**Volume per atom and density of crystals of space group Pm-3m that contain tungsten**

The table below collects the volume per atom and density for 6 crystals of space group Pm-3m that contain tungsten, computed with PBE in VASP. Keep in mind that the mean atomic mass is not an output of the calculations, because the formula fixes it.

```
crystal  mean atomic mass (u)  volume per atom (Å³)  density (g/cm³)
W2C3                       81                  12.5            10.70
LiW3N3                     86                  10.4            13.68
W3O4                       88                  11.3            12.92
TiW3Se                    136                  19.3            11.67
TiW3Te                    145                  22.8            10.61
W                         184                  18.2            16.73
```

As a rough rule in this table, a larger volume per atom goes along with a higher mean atomic mass, with some exceptions. One exception is W2C3 against LiW3N3: W2C3 has the larger volume per atom (12.5 Å³ against 10.4 Å³), yet its mean atomic mass is lower, 81 u against 86 u. Nothing in the table has a volume per atom above that of TiW3Te, 22.8 Å³, or below that of LiW3N3, 10.4 Å³.